The table below collects the ionisation energy, electron affinity and band gap of 13 films with (11-20) faces, all of which were calculated at the HSE06 level with VASP. The geometries entering these calculations stem from an earlier relaxation with PBE.

```
crystal            crystal structure             film  ionisation energy (eV)  electron affinity (eV)  band gap (eV)
Mg4TeSe3(11-20)                  R3m            8.7 Å                   6.391                   3.239          3.153
AlB3N4(11-20)                   P3m1            5.4 Å                   6.306                   2.639          3.667
CuCl(11-20)                 wurtzite            7.7 Å                   6.299                   3.183          3.116
ZnCdTe2(11-20)                  P3m1            4.5 Å                   6.142                   2.946          3.195
AlAs(11-20)                 wurtzite            8.1 Å                   5.968                   3.552          2.416
SiGe(11-20)                    P-3m1  4.0 Å, H-capped                   5.965                   2.530          3.434
Al3As2P(11-20)                  P3m1            8.0 Å                   5.957                   4.043          1.915
ZnBe3Te2S2(11-20)                R3m            9.6 Å                   5.885                   3.293          2.591
Hg3TeSeS(11-20)                 P3m1            8.9 Å                   5.781                   4.440          1.341
In3SbP2(11-20)                  P3m1            8.7 Å                   5.318                   3.775          1.544
YAl3N4(11-20)                   P3m1            8.2 Å                   5.204                   2.059          3.145
Pb3SeS2(11-20)                 P-3m1            8.6 Å                   5.104                   3.149          1.955
Pb4SeS3(11-20)                  R-3m           10.7 Å                   4.797                   4.083          0.714
```

At one end of the range of band gaps stands AlB3N4(11-20) with 3.667 eV, at the other Pb4SeS3(11-20) with 0.714 eV. Taken together, the entries show the band gap falling as the electron affinity grows in most cases, so that a larger electron affinity mostly goes with a smaller band gap. A counterexample is provided by Mg4TeSe3(11-20), whose electron affinity is larger than that of Pb3SeS2(11-20) (3.239 eV against 3.149 eV) while its band gap is larger (3.153 eV against 1.955 eV). With almost matching electron affinities of 4.043 eV and 4.083 eV, Al3As2P(11-20) and Pb4SeS3(11-20) nonetheless differ distinctly in band gap (1.915 eV versus 0.714 eV).